Using ABINIT 10.8.3 with PW91, we computed the density and volume per atom of 11 crystals that contain silicon. The table gives the values. The mean atomic mass was not a result of the calculations. It follows from the formula.

```
crystal             density (g/cm³)  mean atomic mass (u)  volume per atom (Å³)
SiO2 (P4_12_12)                2.13                 20.03                15.589
SiO2 (P3_221)                  2.48                 20.03                13.398
SrSi (Cmcm)                    3.47                 57.85                27.680
Si4GeC3 (P6_3mc)               3.58                 27.63                12.796
SiGe (zinc blende)             3.82                 50.36                21.912
SiO2 (rutile)                  4.18                 20.03                 7.964
SiO2 (fluorite)                4.18                 20.03                 7.958
BaSi (Cmcm)                    4.35                 82.71                31.552
Si3Sn5 (P-43m)                 4.70                 84.73                29.933
TiMoSi2 (P-6m2)                5.51                 50.00                15.060
WSi2 (P6_222)                  9.70                 80.00                13.693
```

In most cases, the crystals with the higher mean atomic mass also showed the larger volume per atom. The trend did not hold for Si4GeC3 and SiO2 (P4_12_12): Si4GeC3 had the higher mean atomic mass (27.63 u, against 20.03 u for SiO2 (P4_12_12)), but its volume per atom, 12.796 Å³, was smaller than that of SiO2 (P4_12_12), 15.589 Å³.

Averaged over the 4 crystals that contain oxygen, the volume per atom was 11.227 Å³. For the remaining crystals the mean was 21.804 Å³. Of the crystals in the table, BaSi had the largest volume per atom (31.552 Å³) and SiO2 (fluorite) the smallest volume per atom (7.958 Å³).